Unnamed-code calculations with PBEsol provided the mean nearest-neighbour distance, density and density of states near the Fermi level of the 12 crystals of three elements in the table.

| crystal | structure | mean nearest-neighbour distance (Å) | density (g/cm³) | DOS within 0.2 eV of the Fermi level (states/eV per atom) |
|---|---|---|---|---|
| TiAl2Ag | P3m1 | 2.79 | 5.37 | 0.91 |
| NbCrN2 | R-3m | 2.08 | 7.61 | 0.51 |
| Zn2SeS | P4/mmm | 2.57 | 5.88 | 0.22 |
| LuOs3B2 | P6/mmm | 2.31 | 16.40 | 0.49 |
| Zr2TiIn | P4/mmm | 3.01 | 6.94 | 0.93 |
| TaNb3N4 | P-6m2 | 2.19 | 10.26 | 0.19 |
| TiMoSi4 | F222 | 2.50 | 5.25 | 0.36 |
| TaW5Mo2 | Pm | 2.71 | 16.98 | 0.45 |
| ThZnIr | P-62m | 2.77 | 13.64 | 0.66 |
| NbVN2 | Cmc2_1 | 2.11 | 7.45 | 0.15 |
| CoNiMo2 | Pmmm | 2.60 | 10.20 | 0.77 |
| Th2Au3Pd | P-6m2 | 2.87 | 14.88 | 0.78 |

A higher density of states near the Fermi level tends to accompany a larger mean nearest-neighbour distance, though not in every case. Contrary to this tendency, the mean nearest-neighbour distance of NbCrN2 (2.08 Å) is smaller than that of Zn2SeS (2.57 Å), even though the density of states near the Fermi level of NbCrN2 (0.51 states/eV per atom) is higher than that of Zn2SeS (0.22 states/eV per atom).

The 3 crystals that contain niobium have a mean density of states near the Fermi level of 0.28 states/eV per atom, the others a mean of 0.62 states/eV per atom. Of the crystals listed, Zr2TiIn has the highest density of states near the Fermi level (0.93 states/eV per atom) and NbVN2 the lowest (0.15 states/eV per atom).